Crystals of four elements and their effective hole mass, minimum direct gap and mean nearest-neighbour distance

The table lists the effective hole mass, minimum direct gap and mean nearest-neighbour distance of 16 crystals of four elements. All values were calculated with LDA in VASP 6.6.1.

| crystal | hole mass (mₑ) | minimum direct gap (eV) | mean nearest-neighbour distance (Å) |
|---|---|---|---|
| B3AsPN (P3m1) | 0.286 | 0.4 | 1.790 |
| Ga4In4Se7S (P3m1) | 0.131 | 0.4 | 2.512 |
| Zn6Te4SeS (P3) | 0.233 | 0.7 | 2.442 |
| K2Zn3TeN2 (P6/mmm) | 0.544 | 0.8 | 2.288 |
| MgZn4CdO6 (R3) | 0.510 | 0.9 | 1.963 |
| NaAg2AsS4 (I-42m) | 0.642 | 0.9 | 2.330 |
| RbVCrO6 (Imma) | 0.868 | 1.0 | 1.928 |
| Al2Cu2Se3S (C2) | 0.366 | 1.2 | 2.297 |
| SrTiAl2O6 (R32) | 1.312 | 1.9 | 1.898 |
| TiZnMoO6 (Cm) | 2.060 | 2.1 | 1.811 |
| TaSn2BiO6 (R-3) | 0.564 | 2.1 | 2.094 |
| YTi2NbO8 (I-4) | 1.746 | 2.5 | 1.884 |
| Sc2AlIn3N6 (C2/m) | 0.476 | 2.6 | 2.160 |
| ZrTi2GeO8 (Cm) | 2.317 | 2.7 | 1.908 |
| La2AlBiO6 (C2/m) | 1.977 | 2.9 | 2.042 |
| LuScTa2O8 (I-4m2) | 1.441 | 3.9 | 1.889 |

The minimum direct gap and the effective hole mass tend to go together. A larger minimum direct gap mostly comes with a larger effective hole mass. Sc2AlIn3N6 and RbVCrO6 do not fit the tendency. Sc2AlIn3N6 has a larger minimum direct gap (2.6 eV, against 1.0 eV for RbVCrO6). Its effective hole mass is smaller all the same (0.476 mₑ, against 0.868 mₑ). Among the crystals that contain oxygen, 9 in all, the mean minimum direct gap is 2.2 eV. Among the remaining ones it is 1.0 eV.